Computed lattice parameters a for a set of crystals with the rock-salt structure

We compute the lattice parameters a of 10 crystals with the rock-salt structure with PBE+D4, using VASP 6.6.1, and collect the results in the table below. The mean atomic mass does not come from the calculations but follows directly from the formula.

| crystal | a (Å) | mean atomic mass (u) |
|---|---|---|
| CdO | 4.74 | 64.2 |
| HoSe | 5.77 | 122.0 |
| PbS | 5.94 | 119.6 |
| YAs | 5.96 | 81.9 |
| ZrN | 4.57 | 52.6 |
| HfB | 4.80 | 94.7 |
| MgS | 5.17 | 28.2 |
| CoO | 4.21 | 37.5 |
| InAs | 5.68 | 94.9 |
| NiO | 4.23 | 37.3 |

The mean atomic mass and the lattice parameter a follow a common trend: where the mean atomic mass is higher, the lattice parameter a is usually larger too. Compared with MgS, ZrN has a higher mean atomic mass (52.6 u against 28.2 u), yet a smaller lattice parameter a (4.57 Å against 5.17 Å), contrary to the trend. The 3 crystals that contain oxygen have a mean lattice parameter a of 4.39 Å, and the remaining ones a mean lattice parameter a of 5.41 Å. YAs has the largest lattice parameter a in the table (5.96 Å), and CoO has the smallest lattice parameter a (4.21 Å).